# Calculated shear modulus and mean nearest-neighbour distance of crystals that contain tin

Values of shear modulus and mean nearest-neighbour distance are given for 9 crystals that contain tin. All were obtained from PBEsol calculations performed with VASP 6.6.1.

```
crystal    structure  shear modulus (GPa)  mean nearest-neighbour distance (Å)
BaHf2SnO6     P4/mmm                 93.8                                2.226
Sc6InSnC2      Fm-3m                 88.4                                2.433
Y3SnC          Pm-3m                 67.5                                2.616
Li8SnO6       P6_3cm                 43.1                                1.950
PdPtSn2        P-3m1                 39.6                                2.728
ZnSnAs2        I-42d                 32.0                                2.495
SnPb2Se3      I4/mmm                 30.6                                2.997
MgSnPbTe3       P3m1                 24.4                                3.071
CsRbSnBr6      F-43m                  6.5                                2.881
```

BaHf2SnO6 has the highest shear modulus in the table, 93.8 GPa. The lowest value, 6.5 GPa, belongs to CsRbSnBr6. A higher shear modulus tends to accompany a smaller mean nearest-neighbour distance, though not in every case. Although Sc6InSnC2 has a higher shear modulus than Li8SnO6 (88.4 GPa and 43.1 GPa), its mean nearest-neighbour distance of 2.433 Å is larger than the 1.950 Å of Li8SnO6.